# Table of density, mean nearest-neighbour distance and band gap for crystals that contain phosphorus

I calculated the density, mean nearest-neighbour distance and band gap of 7 crystals that contain phosphorus with PBE+D3(BJ), using SIESTA, and collect the results in the table below.

| crystal | density (g/cm³) | mean nearest-neighbour distance (Å) | band gap (eV) |
|---|---|---|---|
| In5As4P (R3m) | 5.315 | 2.6274 | 0.0 |
| MgCd2AsP (P3m1) | 5.605 | 2.6978 | 0.2 |
| Al2SbP (P3m1) | 3.468 | 2.4570 | 0.3 |
| CaCd2P2 (P-3m1) | 4.986 | 2.6830 | 1.1 |
| Al3GaP4 (P-43m) | 2.783 | 2.3675 | 1.6 |
| MgSiP2 (Pna2_1) | 2.283 | 2.3131 | 1.8 |
| NaPF4 (Cmcm) | 2.360 | 1.7951 | 3.7 |

Crystals with a higher density tend to have a smaller band gap, although the trend is not strict. I find a departure from this tendency in MgCd2AsP and In5As4P. The density is 5.605 g/cm³ for MgCd2AsP and 5.315 g/cm³ for In5As4P, so it is higher for MgCd2AsP, yet the band gap of MgCd2AsP, 0.2 eV, is larger than the 0.0 eV of In5As4P. Of the crystals in the table, NaPF4 has the largest band gap, 3.7 eV, and In5As4P has the smallest, 0.0 eV. It is well established that PBE+D3(BJ) tends to give band gaps below the measured values.